Calculated elastic constant C13, formation energy, Debye temperature and shear modulus for crystals that contain aluminium

Below are the elastic constant C13, formation energy, Debye temperature and shear modulus of 10 crystals that contain aluminium, all calculated with SevenNet-0 using SevenNet.

```
crystal	C13 (GPa)	formation energy (eV/atom)	elastic Debye temperature (K)	shear modulus (GPa)
ScZn2Al3O8 (R-3m)	102.48	-2.7001	655.48	81.45
LiMgAlF6 (P-31c)	52.32	-3.3963	603.25	48.77
AlGaIn2O6 (P-6m2)	126.88	-2.0277	502.02	70.17
LuScAlInO6 (R3)	64.21	-2.8666	465.11	63.64
Al5As4P (I-4)	57.65	-0.5264	385.32	36.62
GaAlAs2 (R3m)	38.19	-0.4286	305.39	30.12
TiAl2Ag (P4/mmm)	79.62	-0.2739	289.22	25.35
Al2CuPtRu2 (P4mm)	218.42	-0.4339	269.33	37.90
AlGaCdSe4 (I-4)	23.12	-0.7292	201.75	15.41
PrAl2Ag2 (P4/nmm)	69.99	-0.3547	180.15	14.10
```

In this set, TiAl2Ag has the highest formation energy and LiMgAlF6 the lowest formation energy, with values of -0.2739 eV/atom and -3.3963 eV/atom. Crystals with a higher formation energy mostly have a lower Debye temperature. GaAlAs2 does not follow this: its formation energy is higher than that of AlGaCdSe4 (-0.4286 eV/atom against -0.7292 eV/atom), yet its Debye temperature is higher (305.39 K against 201.75 K). The mean formation energy is -2.5315 eV/atom for the 3 crystals that contain oxygen and -0.8776 eV/atom for all other crystals in the table.